Crystals that contain antimony and their computed mean nearest-neighbour distance and density

For 21 crystals that contain antimony I ran PBE+D3(BJ) calculations in VASP. The table shows the resulting mean nearest-neighbour distance and density. The mean atomic mass column comes straight from the chemical formula, not from the calculations.

```
crystal         structure  mean nearest-neighbour distance (Å)  mean atomic mass (u)  density (g/cm³)
Sb2As2Te5Se            Cm                               2.7380                111.03             6.50
VSbP2Cl2            P-6m2                               2.5872                 50.93             3.89
Ge3Sb4             P6_3/m                               2.7368                100.70             5.12
SbAsSeSI2              Pm                               2.6662                 93.59             5.44
SbBrO              P4/nmm                               2.5447                 72.55             6.08
BiSb4As3Te6Se6         Pm                               2.8503                108.01             6.55
SbOF                 Pnma                               2.0158                 52.25             5.28
SbP                  Aem2                               2.4655                 76.37             5.28
Ga3B3SbN5            P3m1                               1.7668                 36.12             5.71
Bi3Sb3Te6Se2S          Cm                               2.9919                129.85             7.10
NbSbTe2Se2          P-6m2                               2.8404                104.63             7.14
Bi3SbTe3S3             Cm                               2.8258                122.77             6.96
Sb3AsSe3              R3m                               2.4901                 96.73             5.59
AuSbS2               P3m1                               2.4495                 95.71             6.23
NbSbCl                R3m                               2.6607                 83.37             6.23
TaSbP2I2            P-6m2                               2.7713                103.08             6.46
AlIn2SbAs2           Imm2                               2.6029                 88.04             5.12
Sb4Se3S3           Pmn2_1                               2.6008                 82.01             5.44
GaBi2SbTe6             Cm                               2.9315                137.50             6.99
ScBi2SbTe6            R3m                               3.0095                135.03             7.03
Sb8Se3S              P3m1                               2.8723                103.59             6.40
```

NbSbTe2Se2 has the highest density in the table at 7.14 g/cm³, and VSbP2Cl2 has the lowest density at 3.89 g/cm³. Crystals with a higher mean atomic mass mostly have a higher density as well, though not in every case. It doesn't hold for every pair. For Ge3Sb4 I get a mean atomic mass of 100.70 u and a density of 5.12 g/cm³, for SbBrO a mean atomic mass of 72.55 u and a density of 6.08 g/cm³, so Ge3Sb4 has the higher mean atomic mass but its density is lower. I would explain the lower density of Ge3Sb4 by the space its atoms need. The volume per atom is 32.63 Å³, compared with 19.83 Å³ in SbBrO, which outweighs the heavier atoms. AlIn2SbAs2 and Ga3B3SbN5 break the trend as well. AlIn2SbAs2 has the higher mean atomic mass of the two (88.04 u vs. 36.12 u), but its density of 5.12 g/cm³ is lower than the 5.71 g/cm³ I get for Ga3B3SbN5. Although its atoms are heavier, AlIn2SbAs2 is the less dense of the two because they take up more room: 28.58 Å³ per atom against 10.51 Å³ for Ga3B3SbN5. The mean density is 6.90 g/cm³ among the 7 crystals that contain tellurium, against 5.59 g/cm³ among those that don't.